**Calculated electron affinity, ionisation energy, band gap and mean nearest-neighbour distance of films with (100) faces**

Listed below are the electron affinity, ionisation energy, band gap and mean nearest-neighbour distance of 9 films with (100) faces. All values were obtained from calculations with PBEsol in SIESTA.

```json
[
  {"crystal": "ZrO2(100)", "crystal structure": "P4_2/mnm", "film": "4.9 Å", "electron affinity (eV)": 3.186, "ionisation energy (eV)": 7.5, "band gap (eV)": 4.289, "mean nearest-neighbour distance (Å)": 1.97},
  {"crystal": "VBS4(100)", "crystal structure": "I-4", "film": "5.0 Å", "electron affinity (eV)": 5.389, "ionisation energy (eV)": 5.8, "band gap (eV)": 0.420, "mean nearest-neighbour distance (Å)": 2.00},
  {"crystal": "ZrHfO4(100)", "crystal structure": "I-4m2", "film": "4.0 Å", "electron affinity (eV)": 2.776, "ionisation energy (eV)": 7.2, "band gap (eV)": 4.425, "mean nearest-neighbour distance (Å)": 1.99},
  {"crystal": "ZrHfSe4(100)", "crystal structure": "I-4m2", "film": "7.9 Å", "electron affinity (eV)": 5.005, "ionisation energy (eV)": 5.4, "band gap (eV)": 0.348, "mean nearest-neighbour distance (Å)": 2.55},
  {"crystal": "MgF2(100)", "crystal structure": "rutile", "film": "6.9 Å", "electron affinity (eV)": 2.791, "ionisation energy (eV)": 9.0, "band gap (eV)": 6.248, "mean nearest-neighbour distance (Å)": 1.96},
  {"crystal": "Mg5Te2S3(100)", "crystal structure": "I-4m2", "film": "6.4 Å", "electron affinity (eV)": 3.127, "ionisation energy (eV)": 5.1, "band gap (eV)": 2.000, "mean nearest-neighbour distance (Å)": 2.53},
  {"crystal": "Li4AgCl5(100)", "crystal structure": "I4/mmm", "film": "5.6 Å", "electron affinity (eV)": 2.799, "ionisation energy (eV)": 5.0, "band gap (eV)": 2.238, "mean nearest-neighbour distance (Å)": 2.53},
  {"crystal": "CsCuO(100)", "crystal structure": "Cmcm", "film": "5.9 Å", "electron affinity (eV)": 0.578, "ionisation energy (eV)": 1.7, "band gap (eV)": 1.169, "mean nearest-neighbour distance (Å)": 2.15},
  {"crystal": "TiO2(100)", "crystal structure": "P4_2/mnm", "film": "11.5 Å", "electron affinity (eV)": 5.471, "ionisation energy (eV)": 7.5, "band gap (eV)": 2.035, "mean nearest-neighbour distance (Å)": 1.88}
]
```

The highest ionisation energy in the table is found for MgF2(100) (9.0 eV), the lowest for CsCuO(100) (1.7 eV). For most entries, a higher ionisation energy is accompanied by a smaller mean nearest-neighbour distance. This does not hold for ZrHfSe4(100) and CsCuO(100). The ionisation energy of ZrHfSe4(100) is higher (5.4 eV against 1.7 eV), but its mean nearest-neighbour distance is larger (2.55 Å against 2.15 Å).